Crystals that contain calcium compared by minimum direct gaps

For this exercise we calculated the minimum direct gaps of 8 crystals that contain calcium with PBE+U, using SIESTA 5.4.2, and collected the results in the table. The crystal structures had been relaxed with PBEsol before these calculations. No calculation is behind the mean atomic mass. The formula of each crystal determines it.

```
crystal    structure  mean atomic mass (u)  minimum direct gap (eV)
CaHf2PbO6       Pmm2                 70.03                     3.28
CaTiFe2O6         R3                 29.56                     2.12
CaTi2PbO6       Pmm2                 43.90                     3.13
BaCaTi2O6       Amm2                 36.91                     2.91
CaZr2PbO6       Pmm2                 52.57                     3.29
SrCaTi2O6     P4/mmm                 31.94                     2.67
Ca2ZrTiO6     P4/mmm                 31.52                     2.47
SrCaHf2O6     P4/mmm                 58.07                     4.02
```

- Crystals with a larger minimum direct gap mostly have a higher mean atomic mass as well, although this is a tendency rather than a strict rule.
- A counterexample is found in CaZr2PbO6 and CaHf2PbO6: 3.29 eV against 3.28 eV in minimum direct gap, so CaZr2PbO6 has the larger minimum direct gap, but 52.57 u against 70.03 u in mean atomic mass, so its mean atomic mass is lower.
- If we take only the 5 crystals that contain titanium, we find a mean minimum direct gap of 2.66 eV, compared with 3.53 eV for all others.
- Although CaHf2PbO6 and CaZr2PbO6 agree closely in minimum direct gap (3.28 eV and 3.29 eV), the mean atomic mass of CaHf2PbO6 is 70.03 u and that of CaZr2PbO6 is 52.57 u.
- The minimum direct gap is largest for SrCaHf2O6, at 4.02 eV, and smallest for CaTiFe2O6, at 2.12 eV.